## Films with (100) faces: calculated mean nearest-neighbour distance and surface energy

The table lists 11 films with (100) faces with their mean nearest-neighbour distance and surface energy, calculated with MACE-MPA-0 in MACE.

| crystal | crystal structure | film | mean nearest-neighbour distance (Å) | surface energy (J/m²) |
|---|---|---|---|---|
| TiO2(100) | C2/m | 11.7 Å | 1.856 | 0.7 |
| HfTiO4(100) | C2/m | 18.3 Å | 1.918 | 1.5 |
| IrO2(100) | rutile | 6.8 Å | 1.967 | 1.7 |
| HfO2(100) | Pca2_1 | 10.4 Å | 2.013 | 1.1 |
| ZrHfO4(100) | Pmmn | 7.1 Å | 2.036 | 0.9 |
| SnO2(100) | P4_2/mnm | 4.8 Å | 2.039 | 1.1 |
| Hf6CN5(100) | C2/m | 13.5 Å | 2.221 | 1.3 |
| CoNi4Si10(100) | C2/m | 11.0 Å | 2.300 | 1.4 |
| VMnSi4(100) | C2/m | 7.5 Å | 2.431 | 1.5 |
| WMoSi4(100) | C2/m | 12.2 Å | 2.564 | 2.2 |
| CaMg(100) | Cmmm | 5.9 Å | 3.296 | 0.6 |

Among these crystals, CaMg(100) has the lowest surface energy, 0.6 J/m², while that of WMoSi4(100) is highest, 2.2 J/m². Knowing the mean nearest-neighbour distance of a crystal in this table says little about its surface energy. The 3 crystals that contain silicon have a mean surface energy of 1.7 J/m², the others one of 1.1 J/m².